### Crystals that contain gallium: volume per atom, Young's modulus and minimum optical phonon frequency

Here we collect the volume per atom, Young's modulus and minimum optical phonon frequency of 10 crystals that contain gallium. The values come from calculations with MACE-MPA-0+D3(BJ), run in MACE.

```
crystal            volume per atom (Å³)  Young's modulus (GPa)  min. optical phonon at Γ (cm⁻¹)
Y2AlGa2N5 (R-3m)                 11.084                  222.2                          -108.73
Lu3GaO6 (R3)                     12.412                  183.3                           116.60
LiGaS2 (Pmn2_1)                  19.662                   55.1                            76.04
Ga8Se7S (Cm)                     24.243                   52.3                            21.60
AlGa2SbAs2 (Imm2)                24.664                   76.4                            62.73
Zn2AlGa3O8 (R-3m)                10.354                  204.7                           120.48
MgScGaO4 (Imma)                  11.297                  189.2                           112.88
LuGaO3 (R32)                     11.612                  195.0                           123.74
Ga4InP5 (R3m)                    21.351                   98.5                            46.59
Ga2In4Sb3P3 (Cm)                 27.779                   61.6                            35.97
```

- The smallest volume per atom belongs to Zn2AlGa3O8 (10.354 Å³). The largest belongs to Ga2In4Sb3P3 (27.779 Å³).
- Crystals with a higher Young's modulus mostly have a smaller volume per atom.
- An exception is AlGa2SbAs2. Its Young's modulus of 76.4 GPa is higher than the 55.1 GPa of LiGaS2. Its volume per atom of 24.664 Å³ is larger than the 19.662 Å³ of LiGaS2.

The table lists imaginary frequencies as negative numbers. Any such mode means the structure is not stable as given.